WC calculations in Quantum ESPRESSO 7.5 supply the band gaps for the 9 crystals of space group Amm2 of this table. Before these calculations, the structures had been relaxed with PBE. The mean atomic mass is not a calculated result but follows from the formula.

| crystal | mean atomic mass (u) | band gap (eV) |
|---|---|---|
| NaYZr2O6 | 39 | 3.365 |
| KLaZr2O6 | 46 | 3.219 |
| Sr2HfTiO6 | 50 | 2.755 |
| RbLaZr2O6 | 50 | 3.146 |
| CsLaZr2O6 | 55 | 3.059 |
| Cu4SeS | 61 | 0.000 |
| WMoSi2Ge2 | 80 | 0.000 |
| ZrHf3N2 | 109 | 0.000 |
| Au4SeS | 150 | 0.000 |

- Crystals with a larger band gap tend to have a lower mean atomic mass, though not in every case.
- CsLaZr2O6 has a larger band gap than Sr2HfTiO6 (3.059 eV against 2.755 eV). Its mean atomic mass, at 55 u, is nevertheless higher than the 50 u of Sr2HfTiO6.
- For the 5 crystals that contain oxygen, the mean band gap comes to 3.109 eV. For the others it comes to 0.000 eV.
- The series KLaZr2O6 3.219 eV, RbLaZr2O6 3.146 eV, CsLaZr2O6 3.059 eV changes a single element down its group, and the band gap decreases throughout.

Whether each of these crystals can be made is not settled by such calculations. Some of them exist only on paper.